# Ionisation energy, electron affinity and band gap of films with (100) faces

Each of the 14 films with (100) faces in this table has its ionisation energy, electron affinity and band gap given, calculated with PBE0@PBE in GPAW. Before these calculations, the structures had been relaxed with PBEsol.

| crystal | crystal structure | film | ionisation energy (eV) | electron affinity (eV) | band gap (eV) |
|---|---|---|---|---|---|
| Cs3I2Br(100) | Cmmm | 9.4 Å | 5.83 | 0.9 | 4.94 |
| HfO2(100) | P4_2/nmc | 10.7 Å | 7.29 | 1.0 | 6.29 |
| AlBN2(100) | Pmn2_1 | 7.1 Å | 6.50 | 1.7 | 4.83 |
| BaPbH2Cl2(100) | – | 9 Å, Pb at the surface | 5.80 | 2.2 | 3.63 |
| K2S3(100) | Cmc2_1 | 7.1 Å | 5.73 | 2.2 | 3.52 |
| GaAl3N4(100) | Pmn2_1 | 6.3 Å | 7.14 | 2.6 | 4.53 |
| LiGaS2(100) | Pna2_1 | 9.8 Å | 7.22 | 2.8 | 4.38 |
| AlIn4As3P2(100) | C2 | 18.7 Å | 5.00 | 2.9 | 2.11 |
| Li3PS4(100) | I-42m | 8.3 Å | 6.86 | 2.9 | 3.96 |
| Ga5SbAs4(100) | Imm2 | 8.1 Å | 5.54 | 3.4 | 2.15 |
| Al2GaP2N(100) | Imm2 | 9.0 Å | 6.09 | 3.7 | 2.34 |
| Ga3SbAs2(100) | Imm2 | 6.2 Å | 5.53 | 4.2 | 1.36 |
| Pb4TeSe2S(100) | C2/m | 7.1 Å | 5.83 | 4.4 | 1.39 |
| AlNO4(100) | P2_1 | 7.8 Å | 9.85 | 4.8 | 5.02 |

The ionisation energy ranges from 5.00 eV for AlIn4As3P2(100) up to 9.85 eV for AlNO4(100). Crystals with a higher ionisation energy mostly have a larger band gap too. Compare Li3PS4(100) and Cs3I2Br(100). The ionisation energy of Li3PS4(100) is higher, 6.86 eV against 5.83 eV, but its band gap is smaller: 3.96 eV against 4.94 eV. Compare Pb4TeSe2S(100) with K2S3(100) as well. The ionisation energy is higher for Pb4TeSe2S(100) (5.83 eV) than for K2S3(100) (5.73 eV), and still the band gap of Pb4TeSe2S(100) is smaller: 1.39 eV against 3.52 eV. Mean ionisation energy: 5.36 eV for the 3 crystals that contain arsenic, 6.74 eV for all others.